### Crystals of space group R3m that contain carbon compared by quasiparticle mass enhancement and Sommerfeld coefficient

For 11 crystals of space group R3m that contain carbon, the quasiparticle mass enhancement and Sommerfeld coefficient were calculated with w2dynamics at the PBEsol+DMFT level and are given in the table. The geometries were taken from earlier relaxations with r2SCAN. The calculations assume a paramagnet at 600 K. Whether all of these crystals can actually be made is not shown by such calculations. Several exist only on paper.

| crystal | mass enhancement | Sommerfeld coefficient γ (mJ/(K²·mol of atoms)) |
|---|---|---|
| ZrNbCN | 1.06 | 0.873 |
| NbSiC2 | 1.06 | 1.184 |
| TiWSiC | 1.07 | 1.924 |
| Nb2GaC | 1.08 | 1.106 |
| TiTaCN | 1.08 | 0.868 |
| HfTiCN | 1.10 | 0.791 |
| Zr2Ti2CN3 | 1.11 | 0.912 |
| TaMoCN | 1.12 | 0.932 |
| MoSiC2 | 1.15 | 0.957 |
| VSiC2 | 1.20 | 1.554 |
| TiVCN | 1.25 | 1.223 |

A clear trend of the Sommerfeld coefficient with the quasiparticle mass enhancement is not found for these crystals.